The following table holds 14 point defects in crystals that contain tellurium together with their maximum gap near the Fermi level and distance to the site's neighbours, all calculated by me with PBEsol in VASP.

```
crystal      crystal structure                             defect  max. gap near the Fermi level (eV)  mean distance to neighbours (Å)
Mg3Zn3TeSe5               P31m                           6.67% Sb                               1.215                            2.634
Pt4TeSe3S4                   –                    8.33% Ga, sheet                               1.167                            2.547
WTe2                         –  Nb-doped, sheet, cell of 36 atoms                               1.146                            2.756
MoTe2                        –                    4.17% As, sheet                               1.142                            2.559
Sc2GeTe4                     –   I-doped, sheet, cell of 28 atoms                               0.835                            3.101
In7Te10                    R32          I-doped, cell of 34 atoms                               0.657                            2.878
BiSb3Te5Se                   –  Pb-doped, sheet, cell of 20 atoms                               0.628                            3.152
ZnCd2Te2Se                Imm2         Cu-doped, cell of 30 atoms                               0.529                            2.504
ZnCdTe2                   P3m1                             25% In                               0.460                            2.896
Cd3Te2Se                 I-4m2                           11.1% Cl                               0.449                            2.814
MgZn3Hg2Te6                 Cm                           8.33% As                               0.323                            2.529
HfTeSe                       –  Bi-doped, sheet, cell of 36 atoms                               0.261                            3.039
Sb6Te4Se4S                   –                    16.7% Si, sheet                               0.258                            2.684
AgPTeS                      Cc                           12.5% As                               0.229                            2.356
```

The maximum gap near the Fermi level and the distance to the site's neighbours do not appear to be related in any clear way here.